# Crystals that contain tellurium with their calculated density and volume per atom

This table gives calculated density and volume per atom for 9 crystals that contain tellurium. The method is PBE+D3(BJ), and the calculations were done in VASP 6.6.1. Unlike the other columns, the mean atomic mass needs no calculation. The formula fixes it.

```
crystal	density (g/cm³)	volume per atom (Å³)	mean atomic mass (u)
Te3O4 (Pmmm)	4.917	21.6	63.83
ScSbTeSe2 (R3m)	5.728	26.2	90.45
TeSe2 (C2)	5.988	26.4	95.18
Sn2TeSe3 (C2/m)	6.186	26.9	100.32
InSbTe3 (R3m)	6.669	30.8	123.88
BiSb3Te4Se2 (Pm)	6.847	30.1	124.26
GaAuTeSe (P-6m2)	7.024	28.0	118.32
PtSiTeSe2S (Cm)	7.129	21.0	90.13
Bi4AsTe4I (C2/m)	7.808	32.9	154.81
```

The volume per atom ranges from 21.0 Å³ for PtSiTeSe2S to 32.9 Å³ for Bi4AsTe4I. As a rule here, the mean atomic mass is higher in crystals whose volume per atom is larger. Te3O4 and PtSiTeSe2S go against this. Although Te3O4 has the larger volume per atom of the two (21.6 Å³ and 21.0 Å³), its mean atomic mass of 63.83 u is lower than the 90.13 u of PtSiTeSe2S. Whether all of these crystals can be made is not answered by such calculations. Some exist only on paper.